**Comparing films with (010) faces by density of states near the Fermi level and work function**

Here are 9 films with (010) faces, each with its density of states near the Fermi level and work function as calculated using LDA in VASP. Before any of these values were calculated, the structures were relaxed using r2SCAN.

```
crystal        crystal structure    film  DOS within 0.2 eV of the Fermi level (states/eV per atom)  work function (eV)
MoSiGe(010)                 Fdd2   4.4 Å                                                      0.824                4.59
TiSi(010)                   Cmmm   8.3 Å                                                      0.882                3.85
MoP2(010)                 Cmc2_1  22.3 Å                                                      0.232                4.99
NiSi(010)                   Pmmn   4.9 Å                                                      0.541                4.87
TiGe2(010)                  Fddd   4.3 Å                                                      0.776                4.90
Cu2SnTe3(010)               Imm2   6.4 Å                                                      0.166                4.93
Zr2NbCN2(010)               Imm2   4.5 Å                                                      0.433                3.11
TaW(010)                    Cmme   9.2 Å                                                      0.804                5.07
Zr2HfN3(010)                Immm   4.5 Å                                                      0.422                2.94
```

The density of states near the Fermi level spans the range from 0.166 states/eV per atom for Cu2SnTe3(010) to 0.882 states/eV per atom for TiSi(010). The work function and the density of states near the Fermi level show no clear relation to each other here. Although TiGe2(010) and Cu2SnTe3(010) barely differ in work function (4.90 eV and 4.93 eV), their density of states near the Fermi level is clearly different (0.776 states/eV per atom and 0.166 states/eV per atom). Those 3 crystals that contain silicon come out at 0.749 states/eV per atom for the mean density of states near the Fermi level, and the remaining crystals at 0.472 states/eV per atom.